The table below lists the bulk modulus, shear modulus and mean nearest-neighbour distance of 10 crystals of three elements. All values were calculated with PET-OMat-S in UPET 0.3.1.

```
crystal   structure  bulk modulus (GPa)  shear modulus (GPa)  mean nearest-neighbour distance (Å)
TiFeB2       Pmn2_1                 217               167.20                                2.001
V3Al2N       P4_132                 186               115.64                                2.197
Pt4SiGe    I4_1/amd                 185                53.41                                2.510
VCoSi2       P4/mmm                 181                37.17                                2.504
Hf5NbC3        P31m                 145                52.46                                2.248
Ga3InC3       P-6m2                 110                48.65                                2.045
Co2BiP        P-6m2                 106                13.08                                2.400
B5Sb3As2        R3m                 106                88.76                                2.167
CrCuS2         R-3m                  76                22.21                                2.211
In7AsP6         R3m                  57                29.97                                2.585
```

The bulk modulus is highest for TiFeB2 (217 GPa) and lowest for In7AsP6 (57 GPa). Looking down the table, one sees that the bulk modulus mostly follows the shear modulus: crystals with a higher shear modulus usually have a higher bulk modulus.

A comparison of B5Sb3As2 with VCoSi2 runs against this tendency: B5Sb3As2 has a higher shear modulus (88.76 GPa against 37.17 GPa), and yet its bulk modulus, 106 GPa, is lower than the 181 GPa of VCoSi2. The comparison of In7AsP6 with Co2BiP gives a further counterexample. The shear modulus is higher for In7AsP6 (29.97 GPa) than for Co2BiP (13.08 GPa), while the bulk modulus is lower for In7AsP6 (57 GPa) than for Co2BiP (106 GPa).